## Crystals of space group Cm: formation energy, density and mean nearest-neighbour distance

The formation energy, density and mean nearest-neighbour distance given here for 17 crystals of space group Cm are computed values. They come from LDA calculations carried out with the unnamed plane-wave code. Unlike the other columns, the mean atomic mass is not computed. It is fixed by the composition.

| crystal | formation energy (eV/atom) | mean atomic mass (u) | density (g/cm³) | mean nearest-neighbour distance (Å) |
|---|---|---|---|---|
| Ge2Pb2Te3Se2S | -0.16 | 113.25 | 7.28 | 2.67 |
| Ge2Pb2Te3S3 | -0.17 | 103.86 | 6.90 | 2.61 |
| Cs2TiI4BrCl | -1.65 | 104.07 | 4.91 | 2.84 |
| AlGa5As3P2N | -0.36 | 56.36 | 4.96 | 2.23 |
| ScAlIn2O6 | -2.63 | 39.76 | 5.79 | 1.96 |
| Si4Ge2C | 0.19 | 38.52 | 3.74 | 2.11 |
| Zn2CdHg2Te5 | -0.28 | 128.23 | 6.98 | 2.67 |
| B2PN | -0.47 | 16.65 | 3.28 | 1.68 |
| TiNbVWO8 | -2.74 | 41.96 | 5.84 | 1.87 |
| Ge2Pb2Te3SeS2 | -0.15 | 108.56 | 6.93 | 2.60 |
| Sc3BiTe5Se | -0.90 | 106.08 | 6.32 | 2.78 |
| La3ScO6 | -3.70 | 55.77 | 6.28 | 2.20 |
| V3MoO8 | -2.56 | 31.40 | 4.75 | 1.80 |
| Al5GaAs3P2N | -0.49 | 42.11 | 3.64 | 2.22 |
| PdPtSiGe | -0.61 | 100.55 | 11.08 | 2.43 |
| Si7Ge3SnC5 | 0.38 | 37.08 | 4.39 | 2.01 |
| AlGa3B2Sb5As | 0.14 | 78.46 | 5.61 | 2.36 |

In this table, mean nearest-neighbour distance and mean atomic mass mostly rise together. A few crystals may depart from this. The trend does not hold for Cs2TiI4BrCl and Ge2Pb2Te3Se2S. Cs2TiI4BrCl has a larger mean nearest-neighbour distance than Ge2Pb2Te3Se2S (2.84 Å and 2.67 Å). Its mean atomic mass of 104.07 u is still lower than the 113.25 u of Ge2Pb2Te3Se2S. Si4Ge2C and TiNbVWO8 form another exception. The mean nearest-neighbour distance of Si4Ge2C (2.11 Å) is larger than that of TiNbVWO8 (1.87 Å). The mean atomic mass of Si4Ge2C (38.52 u) is, however, lower than that of TiNbVWO8 (41.96 u). The mean nearest-neighbour distance of Cs2TiI4BrCl is the largest in this set, at 2.84 Å. At the other end, B2PN has a mean nearest-neighbour distance of 1.68 Å.